# Calculated formation energy, Young's modulus and transverse speed of sound for crystals that contain manganese

The table lists formation energy, Young's modulus and transverse speed of sound for 11 crystals that contain manganese. We compute every value with MACE-MPA-0, running MACE.

<table>
<tr><th>crystal</th><th>formation energy (eV/atom)</th><th>Young's modulus (GPa)</th><th>transverse speed of sound (km/s)</th></tr>
<tr><td>MnCo2Ni5 (Cmmm)</td><td>−0.0091</td><td>252.5</td><td>3.378</td></tr>
<tr><td>YMn6Ge4Sn2 (P-6m2)</td><td>−0.2240</td><td>164.2</td><td>3.038</td></tr>
<tr><td>MnSnBi (Fmmm)</td><td>0.0896</td><td>80.0</td><td>1.840</td></tr>
<tr><td>Mg7Mn (Fm-3m)</td><td>0.1024</td><td>51.2</td><td>3.004</td></tr>
<tr><td>MgMn5Ir2 (Amm2)</td><td>−0.0536</td><td>132.0</td><td>2.236</td></tr>
<tr><td>VMnN (I-4m2)</td><td>−0.6082</td><td>174.7</td><td>3.312</td></tr>
<tr><td>Mn2InCuTe4 (I-42m)</td><td>−0.2356</td><td>39.1</td><td>1.679</td></tr>
<tr><td>MnFeSi4 (I422)</td><td>−0.2509</td><td>176.9</td><td>3.736</td></tr>
<tr><td>ScVMnCo (P4mm)</td><td>−0.1674</td><td>132.9</td><td>2.787</td></tr>
<tr><td>MnFeNiPt (P4/mmm)</td><td>−0.1590</td><td>233.0</td><td>2.807</td></tr>
<tr><td>VMnB2 (Amm2)</td><td>−0.6555</td><td>415.5</td><td>5.294</td></tr>
</table>

The transverse speed of sound runs from 1.679 km/s for Mn2InCuTe4 up to 5.294 km/s for VMnB2. When the transverse speed of sound goes up, the Young's modulus mostly goes up with it. YMn6Ge4Sn2 breaks this: its transverse speed of sound is 3.038 km/s against 2.807 km/s for MnFeNiPt, so it has the higher transverse speed of sound, yet its Young's modulus of 164.2 GPa is lower than the 233.0 GPa of MnFeNiPt. Averaging the transverse speed of sound over the 3 crystals that contain vanadium gives 3.798 km/s. Over the remaining crystals it gives 2.715 km/s.